# Results for crystals of space group P-4m2: minimum direct gaps

Listed here are the minimum direct gaps of 10 crystals of space group P-4m2, as obtained from HSE06@PBE calculations run in GPAW. The crystal structures had been relaxed with r2SCAN before these calculations. One column, the mean atomic mass, comes from the formula rather than from the calculations.

| crystal | mean atomic mass (u) | minimum direct gap (eV) |
|---|---|---|
| Zr3HfSe8 | 90.33 | 1.3 |
| Si7Ge | 33.65 | 1.2 |
| Zr3HfS8 | 59.05 | 1.9 |
| YGaP2 | 55.14 | 1.3 |
| ZrGeO4 | 37.98 | 2.6 |
| YNbO4 | 40.97 | 4.1 |
| GaAlP2 | 39.66 | 2.4 |
| Al2AsP | 39.96 | 2.2 |
| Zr2Hf4SiGeO16 | 52.21 | 5.7 |
| Zr3HfO8 | 48.35 | 6.2 |

In this table, the minimum direct gap and the mean atomic mass show no clear relation. If we separate the 4 crystals that contain oxygen from the rest, their mean minimum direct gap is 4.7 eV, against 1.7 eV for the rest.